Below you find the formation energy and mean nearest-neighbour distance for 8 crystals of three elements. The numbers are calculated values. We used r2SCAN in VASP.

```
crystal   structure  formation energy (eV/atom)  mean nearest-neighbour distance (Å)
LiIn2F6        P321                      −2.669                                 2.01
V3Cr3Si2        R32                      −0.383                                 2.35
Pd2SiGe      P2_1/c                      −0.469                                 2.46
RbK2Bi      Heusler                      −0.510                                 3.76
MgSnO2       P4/nmm                      −1.978                                 2.05
Hf3TaSi8       C222                      −0.469                                 2.59
LuAl3C3    P6_3/mmc                      −0.532                                 2.08
Mg4TlAg3      Im-3m                      −0.147                                 2.92
```

The highest formation energy belongs to Mg4TlAg3 (−0.147 eV/atom). The lowest formation energy belongs to LiIn2F6 (−2.669 eV/atom). Compare the formation energy with the mean nearest-neighbour distance. On the whole, a higher formation energy comes with a larger mean nearest-neighbour distance. Take V3Cr3Si2 and RbK2Bi. The formation energy of V3Cr3Si2 is higher, −0.383 eV/atom against −0.510 eV/atom. But its mean nearest-neighbour distance is smaller, 2.35 Å against 3.76 Å.